Below are 18 crystals that contain cadmium. Their minimum direct gap, effective electron mass and effective hole mass were calculated with PBE. The program was CP2K. These calculations start from structures relaxed with PBEsol. The mean atomic mass was not calculated. It is taken from the formula.

\begin{tabular}{lrrrr}
\hline
crystal & minimum direct gap (eV) & electron mass (mₑ) & mean atomic mass (u) & hole mass (mₑ) \\
\hline
CdPb3Se4 (R-3m) & 0.297 & 0.11 & 131 & 0.183 \\
Cd5TeSe4 (I-4m2) & 0.466 & 0.05 & 101 & 0.147 \\
Cd6Te5Se (P3m1) & 0.481 & 0.06 & 116 & 0.166 \\
ZnCd3Sn2O8 (Pm) & 0.606 & 0.14 & 55 & 2.464 \\
Mg3CdHgSe4S (Pm) & 0.722 & 0.11 & 73 & 0.284 \\
RbYCdAs2 (Cmc2\_1) & 0.878 & 0.34 & 87 & 0.432 \\
Zn6Cd2Se3S5 (P3m1) & 0.878 & 0.13 & 63 & 0.397 \\
CdGeP2 (I-42d) & 0.896 & 0.08 & 62 & 0.157 \\
Zn6CdHgS8 (P3m1) & 0.912 & 0.17 & 60 & 0.478 \\
CdPbTe2 (Cm) & 1.102 & 0.78 & 144 & 0.496 \\
CdS (P6\_3mc) & 1.154 & 0.13 & 72 & 0.313 \\
Cd2As3I (C2/c) & 1.155 & 0.25 & 96 & 0.527 \\
ZnCdSeS (P3m1) & 1.220 & 0.11 & 72 & 0.271 \\
Mg3CdO4 (Pm) & 1.730 & 0.29 & 31 & 1.188 \\
LaScCdO4 (I4mm) & 1.748 & 0.66 & 51 & 1.134 \\
Mg2Cd2SiGeO8 (Imm2) & 1.750 & 0.28 & 36 & 1.056 \\
Cd3Te3O10 (P2\_1) & 2.256 & 1.34 & 55 & 2.810 \\
ZrCdN2 (R-3m) & 2.300 & 0.84 & 58 & 0.604 \\
\hline
\end{tabular}

The effective hole mass ranges from 0.147 mₑ for Cd5TeSe4 to 2.810 mₑ for Cd3Te3O10. Crystals with a larger effective electron mass mostly have a larger effective hole mass as well. Not every pair follows the trend. For CdPbTe2, the effective electron mass is 0.78 mₑ and the effective hole mass is 0.496 mₑ. For ZnCd3Sn2O8, they are 0.14 mₑ and 2.464 mₑ. So CdPbTe2 has the larger effective electron mass but the smaller effective hole mass. Take the 5 crystals that contain oxygen. Their effective hole masses average 1.730 mₑ. The remaining crystals average 0.343 mₑ.